Calculated net spin moment per atom and formation energy for crystals that contain nickel

What follows is a table of net spin moment per atom and formation energy for 16 crystals that contain nickel, all of it calculated with PBEsol in VASP.

\begin{tabular}{lrr}
\hline
crystal & net moment per atom (μB) & formation energy (eV/atom) \\
\hline
CoNi2PtRu4 (P4/mmm) & 0.313 & 0.15 \\
Co3Ni2Cu3 (Pmm2) & 0.706 & 0.11 \\
Ni8CN (P4/mmm) & 0.201 & 0.10 \\
Co6Ni5Ru3 (P3m1) & 0.709 & 0.10 \\
Ni3Au (Pmmm) & 0.419 & 0.09 \\
CoNiPd2 (Cmmm) & 0.821 & 0.06 \\
FeNi2Au (Pmma) & 1.079 & 0.05 \\
Fe4Ni (Fmmm) & 1.906 & 0.02 \\
Co2Ni4PdPt (Pmmm) & 0.886 & 0.00 \\
FeNiPdRh (Pmmm) & 1.198 & -0.02 \\
CrFe2Co2Ni7 (P-4m2) & 1.028 & -0.03 \\
Ta2Co11NiMo2 (Amm2) & 0.165 & -0.19 \\
CoNiSi (Amm2) & 0.159 & -0.48 \\
GdAl3Ni (I4mm) & 1.426 & -0.55 \\
Ti2CoNiO6 (R3) & 0.500 & -2.15 \\
ZrTiCoNiO6 (R3) & 0.500 & -2.20 \\
\hline
\end{tabular}

There is no obvious pattern connecting the formation energy with the net spin moment per atom in this set. Of all the crystals in the table, CoNi2PtRu4 has the highest formation energy, 0.15 eV/atom. The lowest formation energy, −2.20 eV/atom, belongs to ZrTiCoNiO6.

Whether each of these crystals can be made is not something these calculations reveal, and some of them are known only on paper.